The table lists the minimum direct gap and electron affinity of 11 films that contain sulfur, calculated with rev-vdW-DF2 in CP2K 2026.2. Structural relaxation had been done earlier with PBEsol, and those structures were used as input.

```
crystal           crystal structure    film  minimum direct gap (eV)  electron affinity (eV)
CsCSN(100)                     Pnma  11.9 Å                      3.9                   1.615
Cd5TeSe2S2(100)                Imm2   4.3 Å                      2.0                   3.835
Zn3Hg2S5(11-20)                 R3m   3.9 Å                      2.0                   3.954
GeS2(110)                     I-42d   5.9 Å                      2.0                   4.426
Pb3SeS2(11-20)                P-3m1   4.2 Å                      1.8                   3.183
Zn3CdHgS5(11-20)                R3m   7.8 Å                      1.7                   4.258
ZnCd2SeS2(100)                I-4m2   6.1 Å                      1.5                   4.188
Cd2SeS(11-20)                   R3m   8.4 Å                      1.5                   4.464
Ga2SeS2(010)                     Cc   9.8 Å                      1.4                   4.671
GaInS2(100)                  Pmn2_1   7.5 Å                      1.4                   4.548
HfSnS4(110)                    Imma  10.2 Å                      1.1                   5.294
```

CsCSN(100) had the largest minimum direct gap in the table (3.9 eV), and HfSnS4(110) had the smallest minimum direct gap (1.1 eV). Crystals with a larger electron affinity mostly had a smaller minimum direct gap. One exception was Zn3Hg2S5(11-20): its electron affinity was larger than that of Pb3SeS2(11-20) (3.954 eV against 3.183 eV), yet its minimum direct gap was larger (2.0 eV against 1.8 eV).